The formation energy and mean nearest-neighbour distance of crystals that contain hafnium

VASP was used with r2SCAN to calculate the formation energy and mean nearest-neighbour distance of 9 crystals that contain hafnium. The table gives the results.

```
crystal           structure  formation energy (eV/atom)  mean nearest-neighbour distance (Å)
Hf3Ti2Si3          P6_3/mcm                     -0.8665                                 2.67
Hf4TiTaNb2Si8          Cmmm                     -0.3874                                 2.63
Zr3HfSi4S4             I4mm                     -1.3448                                 2.61
HfTa2NbC4                Cm                     -0.8569                                 2.24
ZrHf4Ti3O4               Cm                     -1.9226                                 2.22
HfNF           half-Heusler                     -2.7098                                 2.22
NaLaHfNbO6            F-43m                     -3.2311                                 2.17
Ba3HfTi2O9             Amm2                     -3.5512                                 2.11
Hf2NbIrO8              Cmm2                     -2.9086                                 2.01
```

The formation energy tends to follow the mean nearest-neighbour distance. It is mostly higher where the mean nearest-neighbour distance is larger. Check Hf3Ti2Si3 and Hf4TiTaNb2Si8 for yourself. Hf3Ti2Si3 has the larger mean nearest-neighbour distance (2.67 Å, against 2.63 Å for Hf4TiTaNb2Si8), yet its formation energy (-0.8665 eV/atom) is lower than that of Hf4TiTaNb2Si8 (-0.3874 eV/atom). In formation energy, Hf4TiTaNb2Si8 leads the table with -0.3874 eV/atom. Ba3HfTi2O9 comes last with -3.5512 eV/atom. The crystals that contain oxygen number 4. They have a mean formation energy of -2.9034 eV/atom. For the rest it is -1.2331 eV/atom. HfTa2NbC4 and HfNF have nearly the same mean nearest-neighbour distance, 2.24 Å and 2.22 Å. Their formation energy differs clearly, -0.8569 eV/atom against -2.7098 eV/atom. These calculations do not tell whether each crystal can be made. Some of them are only hypothetical.